For 13 crystals of space group R3m we tabulate the formation energy, volume per atom and density of states near the Fermi level. These are computed results, obtained with LDA using SIESTA 5.4.2. The mean atomic mass in the table is not a calculated result. It follows directly from the chemical formula.

| crystal | formation energy (eV/atom) | volume per atom (Å³) | DOS within 0.2 eV of the Fermi level (states/eV per atom) | mean atomic mass (u) |
|---|---|---|---|---|
| Hf2Ti2NbN5 | −2.247 | 10.22 | 0.3 | 61.57 |
| Hf2Ti2CN3 | −2.085 | 10.35 | 0.3 | 63.34 |
| Hf2Ti2MoN5 | −2.062 | 10.08 | 0.4 | 61.87 |
| MgCuO2 | −1.799 | 11.28 | 0.7 | 29.96 |
| TiVCN | −1.453 | 8.93 | 0.4 | 31.21 |
| Zr2Hf2C3N | −1.420 | 12.09 | 0.2 | 73.68 |
| GaCuO2 | −1.319 | 11.51 | 0.3 | 41.32 |
| TiMoN | −1.216 | 11.78 | 0.6 | 52.61 |
| HfTa2WC4 | −0.639 | 10.82 | 0.3 | 96.53 |
| NiPt3Te4 | −0.157 | 21.45 | 0.5 | 144.29 |
| Si3Ge3Sn2 | 0.096 | 24.28 | 0.1 | 67.45 |
| Si3Sn2C3 | 0.404 | 15.08 | 0.2 | 44.71 |
| Si3Sn2C5 | 0.689 | 12.95 | 0.1 | 38.17 |

As a general trend, a crystal with a larger volume per atom tends to have a higher formation energy too. Compare Hf2Ti2CN3 with TiVCN. The volume per atom is 10.35 Å³ for Hf2Ti2CN3 and 8.93 Å³ for TiVCN, so Hf2Ti2CN3 has the larger volume per atom, but its formation energy is lower: −2.085 eV/atom against −1.453 eV/atom. The largest volume per atom in the table belongs to Si3Ge3Sn2, at 24.28 Å³, and the smallest to TiVCN, at 8.93 Å³. The mean volume per atom is 17.44 Å³ among the 3 crystals that contain silicon and 11.85 Å³ among those that do not.